Effective hole mass and lattice parameter a across crystals of space group P3m1 that contain sulfur, computed values

The table below lists the effective hole mass and lattice parameter a of 9 crystals of space group P3m1 that contain sulfur, all calculated with optB88-vdW in SIESTA.

| crystal | hole mass (mₑ) | a (Å) |
|---|---|---|
| Zn6Te2Se3S | 0.22 | 4.11 |
| ZnBeS2 | 0.55 | 3.64 |
| Zn3SeS2 | 0.39 | 3.93 |
| Mg2Cd2TeS3 | 0.30 | 4.24 |
| Al4Se3S | 0.45 | 3.76 |
| Zn2Cd3HgS6 | 0.35 | 4.08 |
| Ga2In2Se3S | 0.12 | 3.94 |
| Ga3InSeS3 | 0.27 | 3.77 |
| HgPbS2 | 0.68 | 4.29 |

In this table the effective hole mass and the lattice parameter a show no clear relation to each other. Sorted from the largest lattice parameter a to the smallest lattice parameter a, the list starts with HgPbS2 at 4.29 Å and ends with ZnBeS2 at 3.64 Å.